The 14 crystals that contain oxygen in the table come with their band gap on the k-point mesh and maximum atomic spin moment. These are r2SCAN results from VASP. Structure relaxation was done separately, with PBE+U. Gaps under 0.1 eV are given as zero.

```
crystal      structure  gap on the k-point mesh (eV)  max. spin moment of an atom (μB)
V3Fe3O8           C2/m                           0.0                               4.0
MnAu4WO6           P-1                           0.0                               2.9
NaNi2P2O8       P2_1/c                           0.0                               1.5
CaYCo4O7            C2                           0.0                               2.7
LiAl3Co2O8         R3m                           0.0                               2.9
Sr5V4MoO15        C2/m                           0.0                               1.6
Al2Ni2Bi2O9       Pbam                           0.2                               0.9
MnMoBiO6            C2                           0.4                               3.8
Cr2Cu2Bi2O9     P2_1/c                           0.8                               1.8
KVTeO4            P6_3                           1.0                               1.8
CaCo11O16        P-4m2                           1.1                               2.6
TlNiSbO4           R-3                           1.6                               1.7
Na2V2NiO7           P1                           1.7                               1.7
MnBBiO4           Cmce                           2.3                               4.5
```

Sorting by maximum atomic spin moment does not bring any clear order into the band gap on the k-point mesh.